For 18 crystals of two elements, we calculated the Poisson's ratio and bulk modulus with rVV10, using VASP 6.6.1. The results are collected in the table below.

```
crystal             Poisson's ratio  bulk modulus (GPa)
SnCl2 (CdI2 type)            0.3204                20.3
MnI2 (C2/m)                  0.2935                21.2
SnTe (Pnma)                  0.2961                23.2
MnCl2 (R-3m)                 0.3034                26.1
ZrTe2 (CdI2 type)            0.2348                30.0
CoCl2 (R-3m)                 0.3391                30.1
As2Te3 (R-3m)                0.2485                38.6
La3In (Cu3Au type)           0.2978                39.4
SnO (P4/nmm)                 0.2601                39.7
MoSe2 (R3m)                  0.2482                50.1
MoSe2 (P6_3/mmc)             0.2450                50.1
WSe2 (P6_3/mmc)              0.2324                51.3
PbS (rock salt)              0.2675                55.1
MoO3 (Pnma)                  0.2015                58.1
MoS2 (P6_3/mmc)              0.2441                58.6
BP (P6_3/mmc)                0.2322                70.3
TiC (rock salt)              0.2140               246.6
VC (rock salt)               0.2212               294.9
```

Crystals with a higher bulk modulus tend to have a lower Poisson's ratio, although the trend is not strict. PbS runs against this trend. Its bulk modulus is higher than that of ZrTe2 (55.1 GPa against 30.0 GPa), yet its Poisson's ratio is higher (0.2675 against 0.2348). With almost equal bulk moduli (30.0 GPa for ZrTe2, 30.1 GPa for CoCl2), the two crystals still differ distinctly in Poisson's ratio: 0.2348 against 0.3391. The highest bulk modulus in the table belongs to VC (294.9 GPa), and the lowest to SnCl2 (20.3 GPa).